Listed are 10 crystals of space group P3 with their bulk modulus and Debye temperature, each calculated with PET-MAD-S 1.6 in UPET.

| crystal | bulk modulus (GPa) | elastic Debye temperature (K) |
|---|---|---|
| CsRbNa2Be2F8 | 30 | 234 |
| Y6AlGaCd2S14 | 57 | 339 |
| Na3Sc3Ag6AsP5 | 67 | 322 |
| Si6Ge2Sn3C | 79 | 398 |
| Si6GeSn3C2 | 93 | 448 |
| Al2Ga3InAsN5 | 158 | 556 |
| Ta3Nb3CN2 | 227 | 411 |
| Ta3Nb3C2N | 235 | 409 |
| ZrHf2W3N6 | 283 | 509 |
| Zr2HfW3N6 | 284 | 530 |

As a tendency, crystals whose bulk modulus is higher also have a higher Debye temperature. An exception is Ta3Nb3C2N: its bulk modulus is higher than that of Si6GeSn3C2 (235 GPa against 93 GPa), yet its Debye temperature is lower (409 K against 448 K). ZrHf2W3N6 and Al2Ga3InAsN5 form another exception. Although the bulk modulus of ZrHf2W3N6 is higher (283 GPa against 158 GPa), its Debye temperature is lower (509 K against 556 K).